### Table of volume per atom and band gap for crystals that contain fluorine

This entry collects 9 crystals that contain fluorine. For each one I list the volume per atom and band gap, calculated in VASP at the PBEsol level.

| crystal | volume per atom (Å³) | band gap (eV) |
|---|---|---|
| Cu2F3 (R-3c) | 11.49 | 0.000 |
| Li3Ag3BrF5 (P3m1) | 12.23 | 0.000 |
| LuScF6 (P2/m) | 12.88 | 4.891 |
| CaHF (P4_222) | 13.13 | 3.207 |
| Na3CoF6 (Fm-3m) | 13.27 | 0.000 |
| NaTlNiF4 (I4mm) | 14.51 | 0.578 |
| HgPbF4 (P4/mmm) | 15.52 | 1.724 |
| Cs2CuF6 (Fm-3m) | 19.26 | 0.000 |
| Cs2AgBiF6 (Fm-3m) | 20.16 | 2.522 |

Sorting by the band gap does not bring the volume per atom into any recognisable order.